## A table of density and volume per atom for crystals of four elements

Below are 11 crystals of four elements. For each one the table gives the density and volume per atom, as calculated with PBE in VASP.

<table>
<tr><th>crystal</th><th>density (g/cm³)</th><th>volume per atom (Å³)</th></tr>
<tr><td>Fe6Si3SnPb2 (P3m1)</td><td>8.46</td><td>15.57</td></tr>
<tr><td>Al2Ga3InSb6 (P3m1)</td><td>4.92</td><td>31.17</td></tr>
<tr><td>ZrHf3Si4S4 (I4mm)</td><td>7.14</td><td>16.82</td></tr>
<tr><td>Ge2BiSb3Te8 (Pm)</td><td>6.57</td><td>31.41</td></tr>
<tr><td>Sr2TaBiO6 (I4/m)</td><td>7.22</td><td>15.20</td></tr>
<tr><td>K2ZrZnS4 (F-43m)</td><td>1.96</td><td>38.50</td></tr>
<tr><td>ZnIn4SnN6 (Cm)</td><td>6.55</td><td>15.37</td></tr>
<tr><td>NaCaIn3P4 (P-43m)</td><td>3.62</td><td>27.05</td></tr>
<tr><td>HgMoSbN (P3m1)</td><td>6.11</td><td>29.40</td></tr>
<tr><td>GaIn4As4N (I4mm)</td><td>6.51</td><td>21.50</td></tr>
<tr><td>HfTiVN3 (C2/m)</td><td>8.70</td><td>10.16</td></tr>
</table>

- On the whole, volume per atom and density pull in opposite directions here: where the volume per atom is larger, the density is usually lower.
- Counterexample: Ge2BiSb3Te8, volume per atom 31.41 Å³, density 6.57 g/cm³, against NaCaIn3P4, volume per atom 27.05 Å³, density 3.62 g/cm³. The volume per atom is larger for Ge2BiSb3Te8, the density higher.
- The higher density of Ge2BiSb3Te8 compared with NaCaIn3P4 is explained by atomic mass. Its atoms average 124.31 u, against 59.05 u for NaCaIn3P4, which more than offsets its larger volume per atom. Density is simply mean atomic mass over volume per atom.